**Calculated effective hole mass, band gap and volume per atom of crystals that contain oxygen**

This section reports the effective hole mass, band gap and volume per atom of 8 crystals that contain oxygen. The values were calculated with VASP, using revTPSS.

```
crystal            hole mass (mₑ)  band gap (eV)  volume per atom (Å³)
Bi2O3 (P-3m1)               1.002           1.02                  15.4
Sr2ZnTeO6 (Fm-3m)           1.071           1.39                  12.7
MgZn2O3 (R3)                0.668           1.44                  12.0
ZrTiO4 (I4_1md)             2.059           2.39                  11.8
Ga3In3WO12 (R3)             5.452           2.08                  11.5
ScAlGa2O6 (R3)              2.051           3.67                  10.1
LiBO2 (P2_1/c)              2.038           5.81                   9.2
TiSi3O8 (C2/m)              1.418           1.79                   8.6
```

Of the crystals listed, Ga3In3WO12 has the largest effective hole mass, 5.452 mₑ, and MgZn2O3 has the smallest effective hole mass, 0.668 mₑ. In general, the band gap is larger where the effective hole mass is larger. Compare Ga3In3WO12 and LiBO2: the effective hole mass is larger for Ga3In3WO12 (5.452 mₑ against 2.038 mₑ), whereas the band gap of Ga3In3WO12 is smaller (2.08 eV against 5.81 eV). This does not follow the tendency. A comparison of ScAlGa2O6 and LiBO2 shows that a similar effective hole mass (2.051 mₑ, 2.038 mₑ) does not imply a similar band gap (3.67 eV, 5.81 eV).

It cannot be concluded from these calculations that all of the crystals can be prepared, and some of them exist only on paper.